We start from 11 films that contain magnesium. For each of them the table gives the surface energy and work function, calculated at the r2SCAN level with VASP 6.6.1.

| crystal | crystal structure | film | surface energy (J/m²) | work function (eV) |
|---|---|---|---|---|
| MgZn2CdO4(010) | Amm2 | 11.8 Å | 2.58 | 5.42 |
| MgCd3O4(010) | Amm2 | 4.3 Å | 2.30 | 5.34 |
| MgNbPt2(110) | P4/mmm | 10.1 Å | 2.06 | 4.43 |
| MgGaNi2(110) | Heusler | 6.2 Å | 1.37 | 4.37 |
| MgGaAu2(10-10) | P6_3/mmc | 11.4 Å | 1.29 | 4.21 |
| MgGaIn2(110) | I-4m2 | 6.6 Å | 0.54 | 4.09 |
| MgAlPt2(001) | P2_1 | 10.0 Å | 1.27 | 4.02 |
| Mg2Cu3Si(10-10) | P6_3/mmc | 8.6 Å | 1.35 | 3.98 |
| Mg2Sc6O(111) | Fm-3m | 15.6 Å | 1.26 | 3.90 |
| MgSc(110) | CsCl type | 12.6 Å | 1.18 | 3.88 |
| YMgAg(10-10) | P-62m | 19.6 Å | 1.24 | 3.21 |

The work function is largest for MgZn2CdO4(010), at 5.42 eV, and smallest for YMgAg(10-10), at 3.21 eV. In most cases, the crystal with the higher surface energy also has the larger work function.

The tendency does not hold for Mg2Sc6O(111) and MgGaIn2(110). The surface energy of Mg2Sc6O(111) is higher, 1.26 J/m² against 0.54 J/m², but its work function, 3.90 eV, is smaller than that of MgGaIn2(110), 4.09 eV. The 3 crystals that contain oxygen have a mean work function of 4.89 eV, the others one of 4.02 eV.